### Crystals of space group P-6m2: elastic constant C13 and elastic constant C12

I calculated the elastic constant C13 and elastic constant C12 of 10 crystals of space group P-6m2 with MACE-MPA-0. The program used was MACE. The results are collected in the table. The mean atomic mass depends only on the chemical formula. It is therefore not a calculated property.

| crystal | mean atomic mass (u) | C13 (GPa) | C12 (GPa) |
|---|---|---|---|
| InAgPb2 | 159 | 29 | 35.6 |
| Fe3W3Sn2 | 120 | 85 | 134.6 |
| Ni3Ag3Sn2 | 92 | 81 | 77.3 |
| GaNi3Bi | 91 | 59 | 108.9 |
| TaNb2MoP4 | 73 | 140 | 127.3 |
| Cu3Ru | 73 | 98 | 144.5 |
| Mn6CoMo | 61 | 71 | 145.4 |
| ZnCdO2 | 52 | 93 | 123.9 |
| In2CdGeO6 | 51 | 45 | 152.1 |
| MnBC | 26 | 74 | 172.6 |

Among these crystals, the elastic constant C12 is highest for MnBC, with 172.6 GPa. It is lowest for InAgPb2, with 35.6 GPa. The columns for mean atomic mass and elastic constant C12 show a trend. The elastic constant C12 mostly decreases as the mean atomic mass increases. One exception can be seen when Cu3Ru is compared with ZnCdO2. Cu3Ru has the higher mean atomic mass, 73 u against 52 u. But its elastic constant C12 is higher, 144.5 GPa against 123.9 GPa.